## Formation energy and density of crystals that contain tellurium

For 13 crystals that contain tellurium the table gives formation energy and density. The numbers were calculated with r2SCAN+rVV10+SOC, run in the unnamed plane-wave code.

| crystal | structure | formation energy (eV/atom) | density (g/cm³) |
|---|---|---|---|
| HfTiTe2 | P-62m | −0.75 | 9.0 |
| MoTe2 | P6_3/mmc | −0.30 | 7.6 |
| GeBi2Te4 | R3m | −0.13 | 7.2 |
| InBiTe2Se | R3m | −0.36 | 7.1 |
| GeBi2Sb2Te7 | P3m1 | −0.13 | 6.9 |
| BiSbTe2S | R3m | −0.17 | 6.7 |
| In2GeSb2Te7 | P3m1 | −0.21 | 6.4 |
| In2GeTe4 | R3m | −0.28 | 6.4 |
| GeBi2Te2S2 | Imm2 | −0.14 | 6.4 |
| InSbTe2Se | R3m | −0.32 | 6.3 |
| GeSb2Te4 | R3m | −0.09 | 6.2 |
| InSbTe2S | R3m | −0.26 | 6.0 |
| Sc2GeTe4 | R3m | −0.98 | 5.4 |

Sorting by density does not put the formation energy in any recognisable order. The density spans from Sc2GeTe4, at 5.4 g/cm³, to HfTiTe2, at 9.0 g/cm³.